Formation energy, mean nearest-neighbour distance, density of states near the Fermi level and density of crystals that contain silicon

This entry collects formation energy, mean nearest-neighbour distance, density of states near the Fermi level and density of 11 crystals that contain silicon. We calculated everything with PBE, using VASP 6.6.1.

| crystal | structure | formation energy (eV/atom) | mean nearest-neighbour distance (Å) | DOS within 0.2 eV of the Fermi level (states/eV per atom) | density (g/cm³) |
|---|---|---|---|---|---|
| Ca2Cd3Si | R-3m | -0.24 | 3.085 | 0.482 | 5.1 |
| TiTaSi2Ge2 | C2 | -0.39 | 2.596 | 0.302 | 7.8 |
| TiCoSi3Ge | C2 | -0.18 | 2.538 | 0.672 | 5.4 |
| ZrFePdSi2 | I-4m2 | -0.68 | 2.461 | 0.550 | 6.9 |
| FeCu3Si4 | R3 | 0.05 | 2.419 | 0.445 | 6.0 |
| Fe2Si | P-3m1 | -0.38 | 2.384 | 0.580 | 7.2 |
| Si3Ge4C | Pm | 0.30 | 2.207 | 0.144 | 4.2 |
| TiSiSnC | Pmm2 | 0.42 | 2.151 | 0.644 | 4.9 |
| TaSi3Ge2C2 | P3m1 | 0.20 | 2.146 | 0.363 | 6.0 |
| Si5Ge2C3 | P3m1 | 0.14 | 2.103 | 0.212 | 3.9 |
| Si2Sn3C3 | Amm2 | 0.83 | 2.007 | 0.371 | 5.0 |

The formation energy runs from -0.68 eV/atom for ZrFePdSi2 up to 0.83 eV/atom for Si2Sn3C3. In most cases the crystal with the larger mean nearest-neighbour distance has the lower formation energy. Not every pair follows it. For Ca2Cd3Si the mean nearest-neighbour distance is 3.085 Å and for ZrFePdSi2 it is 2.461 Å, but the formation energy of Ca2Cd3Si (-0.24 eV/atom) is higher than that of ZrFePdSi2 (-0.68 eV/atom). A close match in mean nearest-neighbour distance doesn't mean a close formation energy. Compare ZrFePdSi2 (2.461 Å, -0.68 eV/atom) with FeCu3Si4 (2.419 Å, 0.05 eV/atom). Splitting the table: the 5 crystals that contain carbon average 0.38 eV/atom in formation energy, the rest -0.30 eV/atom.